### Maximum shift of a host atom, defect formation energy and outward shift of the neighbours across manganese vacancies

The table below lists maximum shift of a host atom, defect formation energy and outward shift of the neighbours for 10 manganese vacancies. All values were calculated with PBE in VASP.

```
crystal,crystal structure,defect,max. shift of a host atom (Å),defect formation energy (eV),mean outward shift of neighbours (Å)
LiNbMnO4,P4_322,"Mn vacancy, cell of 27 atoms",0.57,1.6,0.15
MnF2,P4_2/mnm,"Mn vacancy, cell of 23 atoms",0.35,2.4,0.26
MnGa2O4,spinel,"Mn vacancy, cell of 27 atoms",0.24,3.6,0.12
MnCuAs,P4/nmm,"Mn vacancy, cell of 23 atoms",0.20,-0.1,-0.03
TiMnO3,R3c,"Mn vacancy, cell of 39 atoms",0.24,1.2,0.15
La2MnFeSi2,P-4m2,"Mn vacancy, cell of 23 atoms",0.30,1.0,-0.24
Mg2Mn2N,P4/mmm,"Mn vacancy (10-fold site), cell of 29 atoms",0.08,1.5,0.04
Mn4Se7S,R3,"Mn vacancy (next to 6 Se), cell of 23 atoms",0.06,1.0,0.06
MnZn3,Cu3Au type,"Mn vacancy, cell of 31 atoms",0.03,0.6,-0.03
MnS,I-4m2,"Mn vacancy, +2% biaxial strain in the (001) plane, cell of 31 atoms",0.10,2.4,0.10
```

Crystals with a higher defect formation energy mostly have a larger outward shift of the neighbours as well. It is a tendency, not a strict rule. Against this, the Mn vacancy in MnS has a higher defect formation energy than the Mn vacancy in TiMnO3 (2.4 eV against 1.2 eV). Its outward shift of the neighbours, 0.10 Å, is smaller than that of the Mn vacancy in TiMnO3, 0.15 Å. The Mn vacancy in MnGa2O4 comes out with the highest defect formation energy, 3.6 eV. At the other end is the Mn vacancy in MnCuAs, with -0.1 eV.

The defect energies refer to exchange of atoms with the pure elements. The defects themselves are neutral.